For 15 crystals that contain indium, formation energy and density of states near the Fermi level were calculated with r2SCAN in VASP 6.6.1 and are tabulated below.

| crystal | structure | formation energy (eV/atom) | DOS within 0.2 eV of the Fermi level (states/eV per atom) |
|---|---|---|---|
| AgInTe2 | R3m | -0.314 | 0.1 |
| La4InTe3 | I4/mmm | -1.571 | 0.4 |
| TiIn | P4/mmm | -0.255 | 0.7 |
| Al3InSb4 | Pmm2 | 0.085 | 0.6 |
| MgTaInC | P-6m2 | -0.193 | 0.5 |
| AlIn4As3N2 | Cm | -0.149 | 0.1 |
| InAgSe2 | R-3m | -0.465 | 0.2 |
| InBP2 | P3m1 | 0.082 | 0.0 |
| In2TeS | P4/mmm | -0.398 | 0.4 |
| In4Ag | I4/mmm | 0.012 | 0.4 |
| In5Sb4P | R3m | -0.232 | 0.0 |
| InC | rock salt | 1.341 | 0.5 |
| InBSb2 | P3m1 | 0.371 | 0.2 |
| CaIn2 | P6_3/mmc | -0.592 | 0.1 |
| InPd2As | Pmn2_1 | -0.472 | 0.3 |

InC shows the highest formation energy here (1.341 eV/atom), while La4InTe3 shows the lowest (-1.571 eV/atom). Across these crystals, the formation energy says little about the density of states near the Fermi level. Averaged over the 3 crystals that contain tellurium, the formation energy is -0.761 eV/atom. For the rest it is -0.039 eV/atom.